### Table of volume per atom, formation energy and minimum direct gap for crystals of space group P2_13

The table lists volume per atom, formation energy and minimum direct gap for 10 crystals of space group P2_13, all calculated with PBE in VASP.

```
crystal   volume per atom (Å³)  formation energy (eV/atom)  minimum direct gap (eV)
CoSbS                    16.63                     -0.3559                     0.72
Al2AsP                   20.30                     -0.3907                     0.70
PtSnSe                   21.50                     -0.5581                     0.70
RuSi                     13.27                     -0.6320                     0.32
Na3PSe3                  25.70                     -0.7887                     2.19
Na3AsSe3                 26.01                     -0.8058                     2.05
Na3SbSe3                 26.76                     -0.8388                     2.07
Na3BiSe3                 26.30                     -0.8460                     1.93
GaHO2                     7.82                     -1.4347                     2.44
ZrSO                     15.80                     -2.5234                     3.08
```

Set side by side, minimum direct gap and formation energy mostly run against each other, a larger minimum direct gap going with a lower formation energy. An exception is CoSbS against RuSi. Its minimum direct gap is larger (0.72 eV against 0.32 eV), yet its formation energy is higher (-0.3559 eV/atom against -0.6320 eV/atom). One more exception: Na3PSe3 has a larger minimum direct gap than Na3BiSe3 (2.19 eV against 1.93 eV), and yet its formation energy of -0.7887 eV/atom is higher than Na3BiSe3's -0.8460 eV/atom. Of all entries, ZrSO comes out with the largest minimum direct gap (3.08 eV) and RuSi with the smallest minimum direct gap (0.32 eV).